This page collects 12 crystals of three elements together with their minimum direct gap and volume per atom, which we calculated with r2SCAN using the unnamed plane-wave code. The mean atomic mass is included for reference and is fixed by the formula, not by any calculation.

| crystal | structure | minimum direct gap (eV) | mean atomic mass (u) | volume per atom (Å³) |
|---|---|---|---|---|
| MgBe3O4 | P3m1 | 5.6 | 14 | 8.06 |
| NaLiO2 | P3m1 | 2.6 | 15 | 10.31 |
| Ge2SiN4 | Cc | 3.3 | 33 | 10.67 |
| Sc3AlN4 | I4/mmm | 0.8 | 27 | 10.70 |
| MgRh2O4 | spinel | 1.6 | 42 | 11.15 |
| LuTaO4 | C2/c | 4.8 | 70 | 11.83 |
| W3MoO12 | P4 | 1.1 | 52 | 13.54 |
| ZrGeO3 | cubic perovskite | 2.1 | 42 | 13.87 |
| SnSiO4 | P-3m1 | 2.5 | 35 | 21.75 |
| Zn3CdSe4 | Pmm2 | 1.5 | 78 | 24.13 |
| CaLiBi | P4/nmm | 1.1 | 85 | 26.50 |
| TlGeI3 | Cmcm | 2.0 | 132 | 37.26 |

On the whole, the volume per atom follows the mean atomic mass: where the mean atomic mass is higher, the volume per atom tends to be larger too. The tendency does not hold for LuTaO4 and SnSiO4. Although the mean atomic mass of LuTaO4 is higher (70 u against 35 u), its volume per atom is smaller than that of SnSiO4 (11.83 Å³ against 21.75 Å³). Of all the crystals in the table, TlGeI3 has the largest volume per atom at 37.26 Å³, while MgBe3O4 has the smallest at 8.06 Å³. Taken as a group, the 7 crystals that contain oxygen have a mean volume per atom of 12.93 Å³, the others one of 21.85 Å³.